# Crystals that contain sodium and their effective electron mass and volume per atom

This update covers 11 crystals that contain sodium, with the effective electron mass and volume per atom of each calculated with optB88-vdW in SIESTA.

```
crystal,structure,electron mass (mₑ),volume per atom (Å³)
NaSrSb,half-Heusler,0.178,36.544
NaLiAl2Se4,C222_1,0.263,25.894
RbNaS3,Cmc2_1,0.562,27.440
NaBiO3,R-3,0.329,15.134
Na2TaNbO6,P4/mmm,0.405,12.515
NaSrP,half-Heusler,0.212,28.880
NaBr,rock salt,0.321,26.692
NaLiAl2S4,C222_1,0.371,22.186
NaLiCrO4,Cmcm,5.138,12.690
Na2LiBi3S6,C2/m,0.246,23.751
NaPO3,R3m,0.571,13.779
```

On the whole, the effective electron mass goes down as the volume per atom goes up, although some crystals may not fit the trend. RbNaS3 and NaBiO3 go against this. The volume per atom of RbNaS3 is larger (27.440 Å³ versus 15.134 Å³), but its effective electron mass, 0.562 mₑ, is larger than the 0.329 mₑ of NaBiO3. A further exception is NaBr compared with Na2LiBi3S6. Although the volume per atom of NaBr is larger (26.692 Å³ versus 23.751 Å³), its effective electron mass is larger (0.321 mₑ versus 0.246 mₑ). The effective electron mass ranges from 0.178 mₑ for NaSrSb up to 5.138 mₑ for NaLiCrO4.